Elastic constant C12, elastic constant C11, elastic constant C33 and mean nearest-neighbour distance of crystals of space group R-3m

The table below collects the elastic constant C12, elastic constant C11, elastic constant C33 and mean nearest-neighbour distance for 15 crystals of space group R-3m, computed with PET-OMat-S in UPET.

| crystal | C12 (GPa) | C11 (GPa) | C33 (GPa) | mean nearest-neighbour distance (Å) |
|---|---|---|---|---|
| K5AuSb2 | 13.34 | 29 | 38.7 | 3.27 |
| Li4AsCl | 13.41 | 54 | 31.7 | 2.52 |
| Li6ZnAg | 17.79 | 42 | 48.3 | 2.77 |
| LiY3Hg2Pd2 | 57.21 | 57 | 34.0 | 2.88 |
| AlCo3SnS2 | 64.16 | 219 | 228.7 | 2.28 |
| Ti2Ni3S2 | 86.87 | 182 | 259.3 | 2.31 |
| Zr5Si2C3 | 89.94 | 267 | 270.8 | 2.41 |
| CoPt3Si8 | 112.07 | 186 | 204.1 | 2.42 |
| MnFe4Ni2 | 113.14 | 261 | 300.4 | 2.42 |
| Sc5Ga2N7 | 113.64 | 390 | 411.2 | 2.22 |
| YSc2Ga2N5 | 124.50 | 338 | 353.0 | 2.24 |
| InAlN2 | 126.17 | 374 | 422.2 | 2.16 |
| Cr3In2 | 140.14 | 98 | 191.9 | 2.47 |
| Fe2Ni2AsP | 141.20 | 244 | 271.5 | 2.27 |
| Ta4Fe2IrOs | 195.31 | 318 | 338.2 | 2.71 |

On the whole, elastic constant C11 and mean nearest-neighbour distance pull in opposite directions, in the sense that crystals whose elastic constant C11 is higher mostly have a smaller mean nearest-neighbour distance. Not every pair fits. With 318 GPa, Ta4Fe2IrOs has a higher elastic constant C11 than Ti2Ni3S2 (182 GPa), and still its mean nearest-neighbour distance of 2.71 Å is larger than that of Ti2Ni3S2, 2.31 Å.